**Films that contain tantalum: density of states near the Fermi level and work function**

Consider 18 films that contain tantalum. For each of them, density of states near the Fermi level and work function were calculated with r2SCAN, using the unnamed plane-wave code, and the results are collected in the table.

```
crystal             crystal structure                     film  DOS within 0.2 eV of the Fermi level (states/eV per atom)  work function (eV)
Ta4NbC5(100)                        –   9 Å, Ta at the surface                                                       0.26               4.168
TaMoN(110)                     P4/nmm                   10.8 Å                                                       0.35               3.766
TiTaNbC3(11-20)                  P3m1                    7.7 Å                                                       0.36               3.832
Ta2NbO6(10-10)                  P-3m1                    6.3 Å                                                       0.39               4.124
TaWN2(100)                       Imm2                    7.3 Å                                                       0.40               4.700
Ta2AlC(10-10)                P6_3/mmc                   10.6 Å                                                       0.43               4.217
TaNbAl6(010)                     C2/m                    7.7 Å                                                       0.52               4.375
TiTaAl4(010)                     Amm2                    5.8 Å                                                       0.53               4.308
Ta18Al19Si2(10-11)                  –  13 Å, Si at the surface                                                       0.57               3.923
Hf2TaSi2(100)                  P4/mbm                   13.6 Å                                                       0.63               3.976
YTaC2(10-10)                     R-3m                    3.8 Å                                                       0.67               3.400
TaNbAsP(100)                     Imm2                    5.1 Å                                                       0.72               4.706
HfTa2Si6(001)                    C222                    6.6 Å                                                       0.75               4.109
TaW2Si6(100)                     C2/m                    4.0 Å                                                       0.78               4.675
TaNb2N3(11-20)                  P-6m2                    4.4 Å                                                       0.79               4.060
TaWMo2(010)                      Cmm2                    6.8 Å                                                       0.89               4.774
Ta8Au(001)                     I4/mmm                    6.8 Å                                                       1.03               4.059
TaW(100)                         Cmmm                    6.4 Å                                                       1.36               3.997
```

If the crystals are sorted by work function, the density of states near the Fermi level column does not follow in any clear way.